**A table of estimated Vickers hardness, longitudinal speed of sound and volume per atom for crystals of four elements**

Below are 7 crystals of four elements. For each one the table gives the estimated Vickers hardness, longitudinal speed of sound and volume per atom, as calculated with MACE-MPA-0 in MACE.

\begin{tabular}{lrrr}
\hline
crystal & estimated Vickers hardness (GPa) & longitudinal speed of sound (km/s) & volume per atom (Å³) \\
\hline
B3AsPN (Cm) & 15 & 9.0 & 10.63 \\
B6As2PN3 (P31m) & 13 & 8.7 & 9.67 \\
AlGaInN3 (Cc) & 13 & 7.0 & 12.51 \\
Ga6As4PN (Pm) & 5 & 4.8 & 20.97 \\
Ga2In4AsP5 (Cm) & 5 & 4.9 & 25.17 \\
Al4Sb2AsP (R3m) & 4 & 5.3 & 25.52 \\
Al2Ga2Sb3P (Amm2) & 4 & 4.5 & 27.34 \\
\hline
\end{tabular}

There is a general tendency for the longitudinal speed of sound to be higher in crystals whose estimated Vickers hardness is higher. Exceptions exist. Take Ga6As4PN: its estimated Vickers hardness, 5 GPa, is higher than that of Al4Sb2AsP, 4 GPa. Yet its longitudinal speed of sound, 4.8 km/s, is lower than that of Al4Sb2AsP, 5.3 km/s. Of the crystals listed, 4 contain nitrogen. Their mean longitudinal speed of sound is 7.4 km/s, while the others have a mean of 4.9 km/s.

Not every crystal here is necessarily makeable, and these calculations cannot settle that. Some exist only on paper.